# Results for point defects in crystals that contain aluminium: maximum atomic spin moment and maximum gap near the Fermi level

For 7 point defects in crystals that contain aluminium, the maximum atomic spin moment and maximum gap near the Fermi level were calculated with vdW-DF-cx, using SIESTA, and the results are collected in the table. All calculations start from structures that were relaxed earlier with PBEsol.

| crystal | crystal structure | defect | max. spin moment of an atom (μB) | max. gap near the Fermi level (eV) |
|---|---|---|---|---|
| BaAl2B2O7 | R32 | Ba vacancy, cell of 47 atoms | 0.20 | 4.888 |
| AlN | wurtzite | Zn-doped, cell of 48 atoms | 0.29 | 3.917 |
| ScAlGa2O6 | R3 | Cd-doped, cell of 40 atoms | 0.10 | 3.563 |
| Al3NO3 | R-3m | N vacancy, cell of 55 atoms | 0.36 | 2.817 |
| Al2O3 | R-3c | P-doped, cell of 40 atoms | 0.59 | 2.719 |
| ScAl2GaN4 | Pm | C-doped, +3% biaxial strain in the (010) plane, cell of 32 atoms | 0.49 | 2.096 |
| TaAlO4 | Cmmm | W-doped, cell of 24 atoms | 0.50 | 0.931 |

Of all crystals in the table, the Ba vacancy in BaAl2B2O7 has the largest maximum gap near the Fermi level, at 4.888 eV, and W-doped TaAlO4 the smallest, at 0.931 eV. Crystals with a larger maximum gap near the Fermi level tend to have a smaller maximum atomic spin moment. Compare the Ba vacancy in BaAl2B2O7 with Cd-doped ScAlGa2O6: although the Ba vacancy in BaAl2B2O7 has the larger maximum gap near the Fermi level, 4.888 eV as opposed to 3.563 eV, its maximum atomic spin moment (0.20 μB) is larger than that of Cd-doped ScAlGa2O6 (0.10 μB).